### Table of band gap, effective electron mass and effective hole mass across crystals that contain calcium

This memo covers 13 crystals that contain calcium. Their band gap, effective electron mass and effective hole mass come from revPBE calculations run in FLEUR MaX-R8.1 and are given in the table that follows. Before these calculations, all structures had been relaxed with PBEsol. The mean atomic mass is listed for reference only. It is taken from the formula and was not calculated.

| crystal | structure | band gap (eV) | electron mass (mₑ) | hole mass (mₑ) | mean atomic mass (u) |
|---|---|---|---|---|---|
| CaZn2As2 | P-3m1 | 0.6 | 0.21 | 0.159 | 64 |
| CaCd2P2 | P-3m1 | 1.1 | 0.13 | 0.198 | 65 |
| CaZn2P2 | P-3m1 | 0.9 | 0.34 | 0.230 | 47 |
| CaBe2P2 | P-3m1 | 0.8 | 0.43 | 0.272 | 24 |
| CaZn2N2 | P-3m1 | 0.9 | 0.14 | 0.296 | 40 |
| CaTe | rock salt | 1.5 | 0.35 | 0.319 | 84 |
| Ca4Te3S | Pm-3m | 1.7 | 0.35 | 0.341 | 72 |
| Ca4As2O | I4/mmm | 1.2 | 0.27 | 0.350 | 47 |
| Ca2TeS | P4/mmm | 1.8 | 0.33 | 0.352 | 60 |
| Ca4AsPO | I4mm | 1.3 | 0.29 | 0.397 | 40 |
| Ca4TeS3 | Pm-3m | 2.1 | 0.39 | 0.412 | 48 |
| CaS | rock salt | 2.4 | 0.42 | 0.501 | 36 |
| Ca4P2O | I4/mmm | 1.3 | 0.30 | 0.547 | 34 |

The largest band gap in the table belongs to CaS, and the smallest band gap belongs to CaZn2As2. Sorting by effective hole mass and by band gap gives broadly similar orders, since crystals with a larger effective hole mass tend to have a larger band gap.

When Ca4P2O and Ca2TeS are compared, the tendency is reversed: Ca4P2O has the larger effective hole mass, 0.547 mₑ against 0.352 mₑ, yet its band gap is smaller, 1.3 eV against 1.8 eV. A second exception is Ca4AsPO, which has a larger effective hole mass than Ca4Te3S (0.397 mₑ against 0.341 mₑ), yet its band gap is smaller than that of Ca4Te3S (1.3 eV against 1.7 eV). For the 4 crystals that contain sulfur, the mean band gap comes to 2.0 eV. For all others it comes to 1.1 eV.

With revPBE, calculated band gaps are usually lower than those measured.